Table of ionisation energy, band gap and electron affinity: films with (001) faces

The table below lists the ionisation energy, band gap and electron affinity of 7 films with (001) faces, as calculated with PW91 in VASP 6.6.1. All structures had first been relaxed with PBE, and the calculations were then done on them.

```
crystal	crystal structure	film	ionisation energy (eV)	band gap (eV)	electron affinity (eV)
SnS2(001)	Fd-3m	13.2 Å	6.0	0.8	5.22
TiO2(001)	rutile	7.4 Å	5.8	1.5	4.27
GeO2(001)	P4_12_12	5.5 Å	8.2	2.0	6.22
ZrO2(001)	I4_1/amd	16.2 Å	6.0	3.1	2.90
SiO2(001)	P4_12_12	5.3 Å	8.1	3.3	4.85
HfO2(001)	I4_1/amd	7.9 Å	6.0	3.6	2.32
LuScO3(001)	C2/m	11.7 Å	6.1	3.9	2.18
```

Crystals with a larger band gap mostly have a smaller electron affinity. An exception is GeO2(001): its band gap is larger than that of SnS2(001) (2.0 eV against 0.8 eV), yet its electron affinity is larger (6.22 eV against 5.22 eV).